For 9 crystals of space group P-6m2, the table reports the band gaps as calculated with HSEsol in the unnamed plane-wave code. A separate method, rVV10, supplies the relaxed crystal structures used here. The formula gives the mean atomic mass directly. It is not an outcome of the calculations.

\begin{tabular}{lrr}
\hline
crystal & mean atomic mass (u) & band gap (eV) \\
\hline
BeSnS2 & 48.0 & 1.883 \\
WMo3S8 & 60.7 & 1.351 \\
WMo3Se8 & 92.0 & 1.288 \\
WMo3Te8 & 124.4 & 1.106 \\
BeHgS2 & 68.4 & 0.590 \\
ZrWTe2S2 & 99.1 & 0.000 \\
ReSbBr & 129.3 & 0.000 \\
TiWTe2S2 & 91.8 & 0.000 \\
ReMoTe4 & 132.1 & 0.000 \\
\hline
\end{tabular}

The band gap drops steadily along WMo3S8 1.351 eV, WMo3Se8 1.288 eV, WMo3Te8 1.106 eV, where a single element descends its group. Crystals with a higher mean atomic mass tend to have a smaller band gap, though not in every case. WMo3Te8 runs against this trend. Its mean atomic mass is higher than that of TiWTe2S2 (124.4 u against 91.8 u), yet its band gap is larger (1.106 eV against 0.000 eV).